The numbers in this table are calculated, not measured: band gaps for 8 crystals that contain lithium, from PBE runs in GPAW 26.7.0. The structures used here were relaxed with PBEsol first. The mean atomic mass doesn't depend on the calculations at all. It follows from the formula.

```
crystal         structure  mean atomic mass (u)  band gap (eV)
Li4MgZnSiGeO8          Pm                 21.63          3.901
Li2S                Pn-3m                 15.31          2.958
Li16TaNbP8O            R3                 24.03          1.851
Li2CS3               C2/c                 20.35          1.484
LiCo4Bi2P          P4/mmm                 86.45          0.000
Li4In2CoCu            R3m                 47.48          0.000
Li3Ni3TeO8           R-3m                 30.17          0.000
LiAu3          Cu3Au type                149.46          0.000
```

Band gap and mean atomic mass tend to move in opposite directions here: where the band gap is larger, the mean atomic mass is mostly lower. Not every pair follows it. For Li4MgZnSiGeO8 the band gap is 3.901 eV and for Li2S it is 2.958 eV, but the mean atomic mass of Li4MgZnSiGeO8 (21.63 u) is higher than that of Li2S (15.31 u).